A table of Fermi velocity and formation energy for crystals that contain cadmium

In the following table, 7 crystals that contain cadmium are compared by their Fermi velocity and formation energy, each value calculated with PBEsol in VASP.

```
crystal   structure  mean Fermi velocity (×10⁵ m/s)  formation energy (eV/atom)
CdSiCO         P3m1                           3.081                      0.2680
LiCdH2       P4/mmm                           9.186                      0.0495
Cd3N          P-6m2                           4.801                      0.4986
CdAg        WC type                          12.227                     −0.0531
Zr3Cd    Cu3Au type                           2.833                     −0.1148
CdGeCO          R3m                           3.151                      0.3714
CdSiTeC         R3m                           3.442                      0.6406
```

As far as this table shows, the Fermi velocity cannot be told from the formation energy. Among these crystals, the highest formation energy belongs to CdSiTeC (0.6406 eV/atom) and the lowest formation energy to Zr3Cd (−0.1148 eV/atom).